This table holds the minimum direct gaps of 7 crystals that contain oxygen. The numbers come from r2SCAN calculations run in Quantum ESPRESSO 7.5. The structures used here come from an earlier relaxation with PBE, which is another method. The mean atomic mass is not a calculated result. It follows from the formula.

| crystal | structure | mean atomic mass (u) | minimum direct gap (eV) |
|---|---|---|---|
| WO3 | ReO3 type | 58.0 | 1.595 |
| NaLiSO | P3m1 | 19.5 | 0.564 |
| Cu3AuSO | R3m | 72.6 | 1.343 |
| Na2ZnO2 | Ibam | 28.7 | 1.901 |
| ScNbO4 | Cmmm | 33.6 | 2.631 |
| ZrHfO4 | I4_1/a | 55.6 | 4.773 |
| ZnO | wurtzite | 40.7 | 1.191 |

NaLiSO has the smallest minimum direct gap of all entries. ZrHfO4 has the largest minimum direct gap. Plot minimum direct gap against mean atomic mass for these crystals. The points show no clear pattern.